The table below lists the effective hole mass and effective electron mass of 7 crystals of space group P-3m1 that contain selenium, calculated with GLLB-SC in GPAW. Prior to these calculations, the crystal structures were relaxed with PBE+D3(BJ).

| crystal | hole mass (mₑ) | electron mass (mₑ) |
|---|---|---|
| MoTeSe | 1.109 | 0.55 |
| Mo2TeSe3 | 1.046 | 0.67 |
| Mo2SeS3 | 0.869 | 0.71 |
| WSeS | 0.768 | 0.51 |
| HfSnSe4 | 0.574 | 0.39 |
| Zr3HfSe8 | 0.412 | 0.49 |
| In2SeS | 0.276 | 0.14 |

Among these crystals, the effective hole mass is largest for MoTeSe (1.109 mₑ) and smallest for In2SeS (0.276 mₑ). Crystals with a larger effective hole mass tend to have a larger effective electron mass as well, although the relation is not strict. MoTeSe departs from this tendency: its effective hole mass is larger than that of Mo2SeS3 (1.109 mₑ against 0.869 mₑ), yet its effective electron mass is smaller (0.55 mₑ against 0.71 mₑ). The mean effective hole mass is 1.008 mₑ for the 3 crystals that contain molybdenum and 0.507 mₑ for those that do not.